# Formation energy and effective hole mass of crystals of space group Cm that contain selenium

Here we look at 7 crystals of space group Cm that contain selenium. For each one, the formation energy and effective hole mass were computed with r2SCAN, using GPAW, and the results are collected in the table.

| crystal | formation energy (eV/atom) | hole mass (mₑ) |
|---|---|---|
| Mg2Cd6Se5S3 | −0.9634 | 0.42 |
| MgZnCd2Se4 | −0.9413 | 0.34 |
| Cs4Te5Se | −0.9098 | 2.18 |
| Zn6Se5S | −0.8736 | 0.30 |
| Zn3CdTeSe2S | −0.7535 | 0.29 |
| Cd4Te3Se | −0.5982 | 0.24 |
| SnPb2Te2Se | −0.4566 | 0.13 |

Scanning the effective hole mass column, you will find the largest value for Cs4Te5Se, at 2.18 mₑ, and the smallest for SnPb2Te2Se, at 0.13 mₑ. There is a tendency here, though not a strict law. A higher formation energy generally goes with a smaller effective hole mass. Not every pair follows this rule. Cs4Te5Se has a higher formation energy than Mg2Cd6Se5S3 (−0.9098 eV/atom against −0.9634 eV/atom), yet its effective hole mass is larger: 2.18 mₑ against 0.42 mₑ.